Change in volume per atom, maximum gap near the Fermi level and distance to the site's neighbours calculated for cadmium-doped crystals

We report here the change in volume per atom, maximum gap near the Fermi level and distance to the site's neighbours of 10 cadmium-doped crystals, as calculated at the r2SCAN+rVV10 level in the unnamed code.

```
crystal  crystal structure                                                               defect  change in volume (%)  max. gap near the Fermi level (eV)  mean distance to neighbours (Å)
AlBN2               Pmc2_1                                           Cd-doped, cell of 32 atoms                   2.7                                3.94                             2.10
SnSe2            CdI2 type                                           Cd-doped, cell of 27 atoms                  -1.9                                0.62                             2.77
ZnO              rock salt                                           Cd-doped, cell of 32 atoms                   2.3                                1.20                             2.25
CuBSe2               I-42d                                           Cd-doped, cell of 40 atoms                   2.0                                1.61                             2.57
ZnTe                P6_422                                           Cd-doped, cell of 24 atoms                   1.7                                0.99                             2.82
GaSb           zinc blende                                           Cd-doped, cell of 54 atoms                   0.6                                0.40                             2.73
ZnSe           zinc blende                                           Cd-doped, cell of 54 atoms                   0.9                                1.82                             2.60
ZrS2             CdI2 type                                           Cd-doped, cell of 27 atoms                  -2.7                                1.18                             2.68
GaN            zinc blende                                           Cd-doped, cell of 32 atoms                   2.2                                1.89                             2.17
AlIn3P4              P-42m  Cd-doped, −2.4% biaxial strain in the (001) plane, cell of 32 atoms                   1.0                                1.56                             2.53
```

Values of the maximum gap near the Fermi level range from 0.40 eV for Cd-doped GaSb to 3.94 eV for Cd-doped AlBN2. Crystals with a larger distance to the site's neighbours generally have a smaller maximum gap near the Fermi level. The comparison of Cd-doped ZnSe with Cd-doped ZnO runs counter to this trend. Although Cd-doped ZnSe has the larger distance to the site's neighbours of the two (2.60 Å against 2.25 Å), its maximum gap near the Fermi level is larger (1.82 eV against 1.20 eV).